**Calculated net spin moment per atom, surface energy, density of states near the Fermi level and work function for films that contain manganese**

Here we look at 11 films that contain manganese. For each one, the table gives the net spin moment per atom, surface energy, density of states near the Fermi level and work function as calculated with PBE using Quantum ESPRESSO 7.5.

| crystal | crystal structure | film | net moment per atom (μB) | surface energy (J/m²) | DOS within 0.2 eV of the Fermi level (states/eV per atom) | work function (eV) |
|---|---|---|---|---|---|---|
| MnFe2(0001) | CdI2 type | 4.9 Å | 1.593 | 2.488 | 0.883 | 4.2 |
| NbMnN(110) | I4_1md | 4.5 Å | 0.620 | 1.884 | 0.687 | 3.5 |
| MnCu(11-20) | R-3m | 6.4 Å | 1.861 | 1.555 | 0.782 | 4.0 |
| MnCuSe2(11-20) | R-3m | 7.4 Å | 1.000 | 0.472 | 0.343 | 4.8 |
| MnNi2Ge2(001) | Cmcm | 14.9 Å | 0.663 | 0.863 | 0.582 | 4.7 |
| MnMo(100) | Cmmm | 9.3 Å | 1.050 | 2.432 | 0.991 | 3.8 |
| MnGaNiAg(110) | P4mm | 6.1 Å | 0.963 | 1.155 | 0.677 | 4.3 |
| ScMnAu4(010) | C2/m | 7.2 Å | 0.707 | 1.336 | 0.552 | 4.0 |
| MnS(001) | rock salt | 15.3 Å | 2.296 | 0.337 | 0.507 | 4.1 |
| MnPt3(111) | Cu3Au type | 6.8 Å | 1.167 | 1.685 | 1.067 | 5.2 |
| MnTe2(001) | Pa-3 | 9.6 Å | 1.151 | 0.320 | 0.671 | 4.7 |

The highest surface energy belongs to MnFe2(0001), at 2.488 J/m². At the other end sits MnTe2(001), whose surface energy of 0.320 J/m² is the lowest in the table. As a general pattern, the density of states near the Fermi level tends to be higher where the surface energy is higher. Some crystals may not follow it. Not every pair follows it. Compare MnFe2(0001) and MnPt3(111): the surface energy of MnFe2(0001) is 2.488 J/m², that of MnPt3(111) is 1.685 J/m², but for the density of states near the Fermi level we find 0.883 states/eV per atom for MnFe2(0001) and 1.067 states/eV per atom for MnPt3(111), so the density of states near the Fermi level of MnFe2(0001) is lower.